# Lattice parameter a, phonon-limited electron mobility at 300 K and phonon-limited hole mobility at 300 K: results for crystals with the half-Heusler structure that contain germanium

This table holds lattice parameter a, phonon-limited electron mobility at 300 K and phonon-limited hole mobility at 300 K for 6 crystals with the half-Heusler structure that contain germanium. The calculations used r2SCAN as implemented in VASP 6.6.1. The mobility also draws on other calculations: HSE06 bands from VASP, and GGA electron–phonon couplings from Quantum ESPRESSO.

| crystal | a (Å) | electron mobility at 300 K (cm²/(V s)) | hole mobility at 300 K (cm²/(V s)) |
|---|---|---|---|
| ScAuGe | 6.24 | 197.2 | 758.21 |
| ZrPtGe | 6.17 | 65.3 | 180.10 |
| ZrPdGe | 6.14 | 159.6 | 150.52 |
| HfPdGe | 6.09 | 148.7 | 133.26 |
| TaIrGe | 5.99 | 527.2 | 107.77 |
| TiPdGe | 5.92 | 104.5 | 69.71 |

The phonon-limited hole mobility at 300 K and the lattice parameter a put the crystals in the same order, without exception. ScAuGe has the largest lattice parameter a, at 6.24 Å. TiPdGe has the smallest lattice parameter a, at 5.92 Å. The lattice parameter a follows no single direction down the group. The values are TiPdGe 5.92 Å, ZrPdGe 6.14 Å, HfPdGe 6.09 Å.